Table of band gap, density and volume per atom: crystals that contain hydrogen

I ran PBE+D3(BJ) calculations in Quantum ESPRESSO for 12 crystals that contain hydrogen and collected their band gap, density and volume per atom in the table below.

| crystal | structure | band gap (eV) | density (g/cm³) | volume per atom (Å³) |
|---|---|---|---|---|
| MgAl2H8 | P-3m1 | 4.460 | 1.1 | 12.10 |
| NaH | rock salt | 3.876 | 1.5 | 13.18 |
| NaHO | P2_1/m | 3.372 | 2.2 | 10.07 |
| Sr2H3NO6 | P-62m | 2.863 | 3.5 | 11.27 |
| Ca2HN | P-3m1 | 1.686 | 2.5 | 15.62 |
| K5PH2 | P4/mmm | 0.621 | 1.6 | 30.20 |
| Na5PH2 | P4/mmm | 0.500 | 1.5 | 20.70 |
| Rb5PH2 | P4/mmm | 0.432 | 2.6 | 36.60 |
| Ba2CaSnH8 | P4mm | 0.000 | 4.2 | 14.50 |
| Ba2SrSnH8 | P4mm | 0.000 | 4.4 | 15.26 |
| Ba2CdSnH8 | P4mm | 0.000 | 5.0 | 14.18 |
| LuAuH2F2 | R3m | 0.000 | 7.9 | 14.47 |

As a rule in this table, a higher density goes together with a smaller band gap. An exception is Sr2H3NO6: its density is higher than that of Na5PH2 (3.5 g/cm³ against 1.5 g/cm³), yet its band gap is larger (2.863 eV against 0.500 eV). I get the highest density for LuAuH2F2, at 7.9 g/cm³, and the lowest density for MgAl2H8, at 1.1 g/cm³.